## Films with (010) faces and their net spin moment per atom and surface energy

For 9 films with (010) faces, the net spin moment per atom and surface energy were calculated with PBEsol, using VASP. The results are given in the following table.

| crystal | crystal structure | film | net moment per atom (μB) | surface energy (J/m²) |
|---|---|---|---|---|
| FeNiB2(010) | P2_1/m | 9.0 Å | 0.09 | 3.28 |
| Ti3CrN4(010) | C2/m | 7.4 Å | 0.19 | 2.77 |
| Co3PdPt2O6(010) | C2/m | 4.2 Å | 0.28 | 1.81 |
| NbMn(010) | Cmmm | 8.9 Å | 0.31 | 2.20 |
| TaCrN2(010) | Cm | 4.1 Å | 0.44 | 1.67 |
| CeSi(010) | Pnma | 3.8 Å | 0.50 | 1.26 |
| Fe3Ni2(010) | Fmmm | 7.5 Å | 1.82 | 2.63 |
| Fe3Ni(010) | Cmmm | 3.9 Å | 2.23 | 2.58 |
| Fe2Co(010) | Fmmm | 4.0 Å | 2.36 | 2.65 |

Ordering the crystals by net spin moment per atom did not bring their surface energy into any evident pattern.